## Results for point defects in crystals that contain tungsten: change in volume per atom and density of states near the Fermi level

Calculations with PBE, run in Quantum ESPRESSO, provide the change in volume per atom and density of states near the Fermi level of the 14 point defects in crystals that contain tungsten below.

```
crystal,crystal structure,defect,change in volume (%),DOS within 0.4 eV of the Fermi level (states/eV per atom)
W3MoSi8,P2/m,"Ge-doped, cell of 24 atoms",0.788,0.139
W2MoSi6,Immm,"Ge-doped, cell of 27 atoms",0.711,0.142
Al10WMo,P312,"Zn-doped, cell of 36 atoms",0.016,0.214
WMoSi2Ge2,Amm2,16.7% Hf,1.438,0.261
Zr2Hf2WC5,R-3m,20% N,-1.410,0.263
TaW2CN2,Cm,16.7% P,5.063,0.283
Ti3WC4,R-3m,6.25% B,0.657,0.285
NbW2Mo3C6,P3m1,5.56% B,0.518,0.338
WMoN2,P6_3/mmc,"Ti-doped, cell of 32 atoms",-0.275,0.365
TaW2MoP4,Pmm2,12.5% Nb,0.538,0.422
W3Mo5,Pmmm,16.7% Nb,0.520,0.538
ZrWC,P3m1,"Hf-doped, cell of 27 atoms",-0.241,0.539
W3Mo,R-3m,"20% Cr, +1% biaxial strain in the (0001) plane",-0.623,0.552
ZrWS2,Pmm2,25% Se,3.569,0.606
```

The table places TaW2CN2 with 16.7% P at the top in change in volume per atom with 5.063 % and Zr2Hf2WC5 with 20% N at the bottom with -1.410 %. Knowing the change in volume per atom of a crystal here says little about its density of states near the Fermi level. With changes in volume per atom of 0.518 % and 0.520 %, NbW2Mo3C6 with 5.56% B and W3Mo5 with 16.7% Nb are close in change in volume per atom. Their densities of states near the Fermi level, 0.338 states/eV per atom and 0.538 states/eV per atom, are not.